8 crystals of space group P6_3/mcm that contain silicon are listed below with their minimum optical phonon frequency, bulk modulus, Young's modulus and lattice parameter a. All values were calculated with MACE-MPA-0 in MACE.

```
crystal    min. optical phonon at Γ (cm⁻¹)  bulk modulus (GPa)  Young's modulus (GPa)   a (Å)
Zr3Ta2Si3                               76              167.10                    221  7.8262
Zr3Mo2Si3                               86              173.44                    207  7.7422
Hf3W2Si3                                53              197.59                    252  7.6274
Nb3W2Si3                                71              230.12                    237  7.4919
Ti3W2Si3                                83              200.11                    281  7.4319
Y2Si3O9                                 47              123.28                    112  6.5924
Lu2Si3O9                                56              136.79                    134  6.4667
In2Si3O9                                89              132.46                    120  6.3861
```

The highest minimum optical phonon frequency belongs to In2Si3O9, at 89 cm⁻¹. The lowest minimum optical phonon frequency belongs to Y2Si3O9, at 47 cm⁻¹. In this set, the bulk modulus is no guide to the minimum optical phonon frequency. Although Hf3W2Si3 and Ti3W2Si3 are close in bulk modulus (197.59 GPa and 200.11 GPa), the minimum optical phonon frequency of Hf3W2Si3 is 53 cm⁻¹ and that of Ti3W2Si3 is 83 cm⁻¹.